## Formation energy, volume per atom and density of crystals of space group R3m that contain silicon

For 14 crystals of space group R3m that contain silicon, we calculate the formation energy, volume per atom and density with PBEsol, running the calculations in VASP, and collect the results in the table below. The mean atomic mass does not come from the calculations. It follows directly from the chemical formula.

```
crystal,formation energy (eV/atom),volume per atom (Å³),density (g/cm³),mean atomic mass (u)
HgSiN2,0.102,12.4,8.6,64.17
Co2PtRu2Si10,-0.473,14.0,6.3,53.06
SiSn2C2,1.004,16.8,5.7,57.91
CoNiRu2Si8,-0.440,13.7,5.5,45.37
Si3Ge6Sn5,0.083,26.2,5.0,79.54
Ti2Si3Sn2C3,0.287,15.3,4.9,45.34
Zn2Si2C3,0.439,11.1,4.8,31.85
Si3Ge3Sn2,0.098,24.4,4.6,67.45
Si3Ge7,0.018,22.1,4.4,59.27
Si9Sn7,0.151,26.0,4.3,67.73
Mg4SiPb,0.031,23.3,4.0,55.42
Si5GeC4,-0.023,12.0,3.6,26.11
Si5GeC2,0.307,14.4,3.4,29.63
Si3C7,0.345,8.6,3.2,16.83
```

Where the mean atomic mass is higher, the volume per atom tends to be larger too. Compare HgSiN2 with Ti2Si3Sn2C3. The mean atomic mass is higher for HgSiN2, 64.17 u against 45.34 u, and still the volume per atom of HgSiN2 is smaller: 12.4 Å³ against 15.3 Å³.

CoNiRu2Si8 likewise defies the tendency when set against Si5GeC2. Its mean atomic mass reaches 45.37 u, while Si5GeC2 stops at 29.63 u. Yet the volume per atom of CoNiRu2Si8, 13.7 Å³, is smaller than that of Si5GeC2, 14.4 Å³. No crystal here has a volume per atom above that of Si3Ge6Sn5, 26.2 Å³, and none falls below that of Si3C7, 8.6 Å³. The 6 crystals that contain carbon have a mean volume per atom of 13.0 Å³, while the others average 20.3 Å³.